### Table of defect formation energy, outward shift of the neighbours and maximum shift of a host atom for point defects in crystals that contain oxygen

Calculated quantities: defect formation energy, outward shift of the neighbours and maximum shift of a host atom. Set: 13 point defects in crystals that contain oxygen. Method: PET-OMat-S. Program: UPET 0.3.1.

```
crystal	crystal structure	defect	defect formation energy (eV)	mean outward shift of neighbours (Å)	max. shift of a host atom (Å)
MgZn3Cd2O6	C2	Zn vacancy (site 1 of 2), cell of 35 atoms	5.465	0.359	0.400
Ca2Pt3O8	R-3m	Ca vacancy, cell of 25 atoms	7.795	0.102	0.159
TiIrO4	I-4m2	Ti-on-Ir antisite, cell of 30 atoms	-7.712	-0.031	0.072
Hf2SiSnO8	I-4m2	Sn-on-Hf antisite (8-fold site), cell of 24 atoms	6.651	0.017	0.073
Na2TaZnO4	P-6m2	Ta vacancy, cell of 31 atoms	3.613	0.702	1.442
CuAgO	Cmme	Ag-on-Cu antisite, cell of 24 atoms	0.580	0.232	0.238
ZnCdO2	P3m1	Cd-on-Zn antisite (site 2 of 2), cell of 32 atoms	0.798	0.163	0.167
ScGaIn2O6	R3	Sc vacancy, cell of 39 atoms	12.987	0.228	0.364
CaH2CClO3	C2/m	Cl vacancy, cell of 31 atoms	2.770	0.173	0.279
Cd2GeSnO6	R3	Sn vacancy, cell of 39 atoms	8.814	0.129	0.727
LiInSnO4	Pmc2_1	In vacancy, cell of 27 atoms	8.350	0.207	1.617
SiGeO4	Cmmm	Ge-on-Si antisite, cell of 48 atoms	3.017	0.076	0.083
ZrHf2TiO8	P-42m	Ti-on-Hf antisite, cell of 24 atoms	2.132	-0.006	0.166
```

Of all entries, the In vacancy in LiInSnO4 has the largest maximum shift of a host atom, 1.617 Å, and the Ti-on-Ir antisite in TiIrO4 the smallest, 0.072 Å. On the whole, maximum shift of a host atom follows outward shift of the neighbours. Entries with a larger outward shift of the neighbours mostly show a larger maximum shift of a host atom. Compare the Ag-on-Cu antisite in CuAgO (outward shift of the neighbours 0.232 Å, maximum shift of a host atom 0.238 Å) with the Sn vacancy in Cd2GeSnO6 (outward shift of the neighbours 0.129 Å, maximum shift of a host atom 0.727 Å). Here the crystal with the larger outward shift of the neighbours has the smaller maximum shift of a host atom. Splitting the table into the 3 crystals that contain tin and the remainder gives mean maximum shifts of a host atom of 0.806 Å and 0.337 Å, respectively. The defects carry no charge, and the pure elements serve as the reservoirs for exchanged atoms.